# Results for crystals that contain germanium: formation energy and volume per atom

The following table gives 11 crystals that contain germanium together with their formation energy and volume per atom, as obtained from LAK calculations run in VASP 6.6.1. The mean atomic mass was not obtained from the calculations but simply worked out from each formula.

\begin{tabular}{lrrr}
\hline
crystal & formation energy (eV/atom) & volume per atom (Å³) & mean atomic mass (u) \\
\hline
K2BaGeO4 (I-4) & -2.186 & 20.4 & 44.02 \\
SiGe (Pmma) & 0.029 & 22.1 & 50.36 \\
HfGeO4 (R-3m) & -2.448 & 10.0 & 52.52 \\
SiGe2 (P-3m1) & 0.026 & 22.8 & 57.78 \\
ZrTiSiGe (Pmmm) & -0.394 & 17.5 & 59.95 \\
Si3Ge4Sn2C (R3m) & 0.306 & 22.6 & 62.42 \\
Si3Ge5Sn2 (I-4m2) & 0.101 & 25.2 & 68.48 \\
NbWSi3Ge (Cm) & -0.189 & 14.6 & 72.27 \\
SiGe2Sn3 (Cm) & 0.107 & 29.8 & 88.25 \\
TaWSi2Ge2 (Cmmm) & -0.048 & 15.0 & 94.37 \\
GeTe (zinc blende) & 0.237 & 39.6 & 100.11 \\
\hline
\end{tabular}

Of all the crystals in the table, GeTe has the largest volume per atom, at 39.6 Å³, and HfGeO4 the smallest volume per atom, at 10.0 Å³. A higher formation energy and a larger volume per atom tend to go together in these crystals, even if not every crystal fits the pattern. Not every pair follows this pattern. Compare Si3Ge4Sn2C and Si3Ge5Sn2: Si3Ge4Sn2C has the higher formation energy, 0.306 eV/atom to 0.101 eV/atom, and still its volume per atom, 22.6 Å³, is smaller than the 25.2 Å³ of Si3Ge5Sn2. These results do not show that every crystal listed can be made. Some of them have so far existed only on paper.